# Density of states near the Fermi level and substitution energy across a set of point defects in crystals that contain selenium

The table below lists the density of states near the Fermi level and substitution energy of 7 point defects in crystals that contain selenium, which I calculated with r2SCAN in VASP 6.6.1.

```
crystal,crystal structure,defect,DOS within 0.4 eV of the Fermi level (states/eV per atom),substitution energy (eV)
Ti5Se4,I4/m,"Hf-doped, cell of 27 atoms",0.73,0.3
La2SeS,P4/mmm,"Cl-doped, cell of 32 atoms",0.58,1.1
PdSe2,Pa-3,"Sn-doped, cell of 24 atoms",0.56,0.7
Rh3Pb2Se2,R-3m,"Al-doped, cell of 28 atoms",0.43,-0.4
Cu3SbSe4,I-42m,"Ti-doped, cell of 32 atoms",0.41,-2.7
Cd3SeS2,P-3m1,"N-doped, cell of 24 atoms",0.36,4.0
Cu2GeSe3,Imm2,"As-doped, cell of 30 atoms",0.23,0.9
```

In this table the substitution energy and the density of states near the Fermi level showed no clear relation.

The defects were neutral, and their energies were for atoms exchanged with the pure elements.